Below are 7 point defects in crystals that contain silicon with their change in volume per atom and distance to the site's neighbours. Each value was computed in VASP at the PBE level.

| crystal | crystal structure | defect | change in volume (%) | mean distance to neighbours (Å) |
|---|---|---|---|---|
| TiTaSi2C4 | P3m1 | V-doped, cell of 32 atoms | −0.953 | 1.9490 |
| Si2GeN4 | Pm | 25% Sb | 7.939 | 2.0842 |
| FeNiSi4 | R-3m | Cu-doped, cell of 24 atoms | 1.271 | 2.4053 |
| V3Co4MoSi4 | P-43m | 12.5% Ga | 0.615 | 2.4171 |
| YbScSi2 | Amm2 | 25% Ga, +0.75% biaxial strain in the (100) plane | 1.971 | 2.4969 |
| CoNi3Si4 | R3 | Ge-doped, cell of 32 atoms | 0.931 | 2.6134 |
| Mg8SiGe3 | Pm-3m | In-doped, cell of 24 atoms | 1.137 | 2.8201 |

The distance to the site's neighbours and the change in volume per atom show no clear relation in this table. Top of the range in change in volume per atom: Si2GeN4 with 25% Sb, 7.939 %. Bottom: V-doped TiTaSi2C4, −0.953 %.